### Results for crystals of space group Pm-3n, density and volume per atom

For 10 crystals of space group Pm-3n, density and volume per atom were computed with BLYP, using VASP 6.6.1, and are collected below.

| crystal | density (g/cm³) | volume per atom (Å³) |
|---|---|---|
| Hf | 12.76 | 23.22 |
| Mo | 9.53 | 16.72 |
| Tl | 9.47 | 35.84 |
| Ni | 8.34 | 11.68 |
| Cu | 8.03 | 13.14 |
| Nb | 8.00 | 19.29 |
| In | 5.98 | 31.88 |
| As | 5.71 | 21.80 |
| B | 2.81 | 6.39 |
| Al | 2.48 | 18.09 |

No clear relation between density and volume per atom shows up in this table. For reference: density equals mean atomic mass over volume per atom, and with u and Å³ a factor of 1.6605 converts the result to g/cm³. Hf has the highest density of the set, 12.76 g/cm³, while the lowest density is that of Al, 2.48 g/cm³.